## Change in volume per atom and distance to the site's neighbours for a set of point defects in crystals that contain silicon

Table 1 lists the change in volume per atom and distance to the site's neighbours of 12 point defects in crystals that contain silicon, calculated at the PBEsol level with VASP.

```
crystal    crystal structure                                                             defect  change in volume (%)  mean distance to neighbours (Å)
SiGe3                 P6_3mc                                          P-doped, cell of 32 atoms                  -0.5                           2.4130
Si7SnC8                  R3m                                                            14.3% P                  -0.5                           1.8673
Si5Sn3                  P3m1                                                               5% P                  -0.2                           2.4738
Si4GeSn                   Cm                                          P-doped, cell of 36 atoms                  -0.2                           2.4137
MoSi2                 P6_222                                                            16.7% P                   0.3                           2.6047
Hf3Ti5Si8                 Pm                                                           6.25% Al                   0.8                           2.6507
Si3Ge                   Pmm2  In-doped, +1% biaxial strain in the (100) plane, cell of 32 atoms                   0.8                           2.5308
Si4Ge                   R-3m                                                           4.17% Mg                   1.9                           2.5521
NiSi2                 I4/mmm                 12.5% Au, −0.75% biaxial strain in the (001) plane                   4.0                           2.4982
SiSn                    Pmma                                                           12.5% Sb                   4.4                           2.7396
NiSi                   P2_13                                                           12.5% Bi                  10.3                           2.7052
CoSi                   P2_13                                                             25% Sb                  34.7                           3.0386
```

Across the table, distance to the site's neighbours and change in volume per atom broadly rise together. For MoSi2 with 16.7% P and NiSi2 with 12.5% Au, the trend does not hold: the distance to the site's neighbours is 2.6047 Å for MoSi2 with 16.7% P and 2.4982 Å for NiSi2 with 12.5% Au, whereas the change in volume per atom is 0.3 % and 4.0 %, respectively, so the change in volume per atom of MoSi2 with 16.7% P is smaller.